Point defects in crystals that contain oxygen and their calculated substitution energy and maximum gap near the Fermi level

Listed below are the calculated substitution energy and maximum gap near the Fermi level of 11 point defects in crystals that contain oxygen. All values come from PBEsol calculations carried out in ABINIT 10.8.3.

| crystal | crystal structure | defect | substitution energy (eV) | max. gap near the Fermi level (eV) |
|---|---|---|---|---|
| WSnO5 | Pmc2_1 | Nb-doped, cell of 28 atoms | -4.70 | 0.553 |
| SnSO | P2_13 | Sc-doped, cell of 24 atoms | -3.55 | 0.557 |
| Ba2ZrO4 | I4/mmm | Hf-doped, cell of 35 atoms | -0.40 | 3.124 |
| K2NbSbO6 | P4/mmm | Hf-doped, cell of 40 atoms | -0.10 | 0.644 |
| SrTiO3 | P4/mmm | Ta-doped, −0.75% biaxial strain in the (001) plane, cell of 40 atoms | 0.66 | 2.029 |
| Ga2TeSO | Imm2 | I-doped, cell of 30 atoms | 0.86 | 1.319 |
| ScGa2InO6 | P-3m1 | Zn-doped, cell of 30 atoms | 2.81 | 1.999 |
| Na2Nb4O11 | C2/m | Cu-doped, cell of 34 atoms | 3.27 | 1.263 |
| AlGaO3 | R32 | Sn-doped, cell of 40 atoms | 3.27 | 3.238 |
| Li2SiO3 | Cmc2_1 | Ge-doped, cell of 36 atoms | 3.55 | 4.692 |
| Li2TaNbO6 | R3 | Hg-doped, cell of 40 atoms | 5.60 | 2.858 |

The highest substitution energy in the table belongs to Hg-doped Li2TaNbO6, at 5.60 eV, and the lowest to Nb-doped WSnO5, at -4.70 eV. On the whole, a higher substitution energy goes together with a larger maximum gap near the Fermi level in this table. The tendency does not hold for every pair. For Cu-doped Na2Nb4O11, the substitution energy is higher than for Hf-doped Ba2ZrO4 (3.27 eV and -0.40 eV), but the maximum gap near the Fermi level is smaller (1.263 eV and 3.124 eV).

The defects are neutral, and their energies refer to atoms exchanged with the pure elements.